I calculated the bulk modulus, elastic constant C11 and shear modulus of 9 crystals that contain selenium with PBE+D3(BJ). The program used was the unnamed code. The results are collected in the table.

```
crystal,structure,bulk modulus (GPa),C11 (GPa),shear modulus (GPa)
WTeSe,P-6m2,53.7,173.7,44.2
PtMoTe2Se2,P3m1,46.5,104.3,27.2
HfSn3Se8,P-3m1,34.1,96.1,18.7
HgSe,zinc blende,48.4,56.7,12.5
Hf2TiSe6,P-3m1,37.2,114.1,27.7
RuSe2,Pa-3,153.1,335.1,100.4
SnTeSe,P3m1,56.1,80.1,7.8
Re2TeSe2S,P3m1,50.5,102.7,26.9
Ga2SeS,P-6m2,32.5,101.1,20.1
```

When the elastic constant C11 is higher, the shear modulus is usually higher too. Comparing SnTeSe and HgSe shows an exception. The elastic constant C11 is higher for SnTeSe (80.1 GPa) than for HgSe (56.7 GPa). The shear modulus, however, is lower for SnTeSe (7.8 GPa) than for HgSe (12.5 GPa). Among these crystals, the elastic constant C11 is highest for RuSe2, with 335.1 GPa. It is lowest for HgSe, with 56.7 GPa.